Calculated maximum shift of a host atom and outward shift of the neighbours for point defects in crystals that contain tungsten

The following table gives calculated maximum shift of a host atom and outward shift of the neighbours for 8 point defects in crystals that contain tungsten. The calculations used PET-MAD-S 1.6 and were carried out with UPET.

```
crystal   crystal structure                                                           defect  max. shift of a host atom (Å)  mean outward shift of neighbours (Å)
WN                 wurtzite                                      N vacancy, cell of 35 atoms                          0.180                                  −0.2
Al10WMo                P312                       Al vacancy (site 5 of 5), cell of 35 atoms                          0.101                                   0.0
WMoSi4               P2_1/m                                      W vacancy, cell of 23 atoms                          0.056                                   0.0
Nb2W2CN3                 Pm                        N vacancy (site 1 of 3), cell of 23 atoms                          0.076                                   0.0
TaWC2                 P-6m2                               Ta-on-W antisite, cell of 32 atoms                          0.029                                   0.0
NbWS4                     –                              Nb vacancy, sheet, cell of 35 atoms                          0.116                                   0.0
W2MoSeS5                  –  S-on-W antisite (next to 5 S and 1 Se), sheet, cell of 27 atoms                          0.134                                   0.1
TaW2CN2                P3m1                        W vacancy (next to 6 N), cell of 23 atoms                          0.112                                   0.1
```

These data do not suggest a clear dependence of the maximum shift of a host atom on the outward shift of the neighbours. The mean maximum shift of a host atom is 0.072 Å for the 3 crystals that contain carbon and 0.117 Å for the rest of the table. The N vacancy in WN shows the largest maximum shift of a host atom in the set, 0.180 Å, while the Ta-on-W antisite in TaWC2 shows the smallest, 0.029 Å.